Cadmium-doped crystals that contain silicon: density of states near the Fermi level and substitution energy

Here we collect 8 cadmium-doped crystals that contain silicon. For each one the table gives the density of states near the Fermi level and substitution energy, calculated with r2SCAN using VASP.

| crystal | crystal structure | defect | DOS within 0.4 eV of the Fermi level (states/eV per atom) | substitution energy (eV) |
|---|---|---|---|---|
| Sc2AlSi2 | P4/mbm | Cd-doped, cell of 30 atoms | 0.33 | 0.426 |
| CaSi2 | R-3m | Cd-doped, cell of 24 atoms | 0.17 | 2.283 |
| SrAlSi | P-6m2 | Cd-doped, cell of 24 atoms | 0.35 | 0.124 |
| Pd2Si | Pnma | Cd-doped, cell of 24 atoms | 0.23 | 2.585 |
| WSi2 | I4/mmm | Cd-doped, cell of 48 atoms | 0.19 | 5.346 |
| PtSi | Pnma | Cd-doped, cell of 32 atoms | 0.22 | 0.261 |
| Ta2Si | I4/mcm | Cd-doped, cell of 24 atoms | 0.52 | 2.534 |
| TiSi | Pnma | Cd-doped, cell of 32 atoms | 0.45 | 2.674 |

In this table there is no clear relation between density of states near the Fermi level and substitution energy. Among these crystals, Cd-doped Ta2Si has the highest density of states near the Fermi level (0.52 states/eV per atom) and Cd-doped CaSi2 the lowest (0.17 states/eV per atom). All defects here are neutral. Their energies refer to atoms exchanged with the pure elements.